We calculate the mean nearest-neighbour distance, band gap and density of 7 crystals of two elements with M06-SX, using VASP 6.6.1, and collect the results in the table below. Only the mean atomic mass derives from the formula itself, not from the calculations.

| crystal | mean nearest-neighbour distance (Å) | band gap (eV) | mean atomic mass (u) | density (g/cm³) |
|---|---|---|---|---|
| HfO2 (P4_2/nmc) | 2.043 | 6.87 | 70.16 | 10.6 |
| ZrO2 (P4_2/nmc) | 2.072 | 6.41 | 41.07 | 6.0 |
| CdO (CsCl type) | 2.506 | 0.00 | 64.20 | 8.8 |
| GaSb (zinc blende) | 2.647 | 1.05 | 95.74 | 5.6 |
| RhSn2 (fluorite) | 2.738 | 0.00 | 113.44 | 8.9 |
| CuSn2 (fluorite) | 2.781 | 0.00 | 100.32 | 7.5 |
| PdSn2 (fluorite) | 2.799 | 0.00 | 114.61 | 8.5 |

The largest mean nearest-neighbour distance belongs to PdSn2, with 2.799 Å. At the other end, the mean nearest-neighbour distance of HfO2 is smallest, with 2.043 Å. The mean atomic mass and the mean nearest-neighbour distance follow a common tendency, with a higher mean atomic mass generally going with a larger mean nearest-neighbour distance. HfO2 departs from this trend: its mean atomic mass is higher than that of ZrO2 (70.16 u against 41.07 u), yet its mean nearest-neighbour distance is smaller (2.043 Å against 2.072 Å).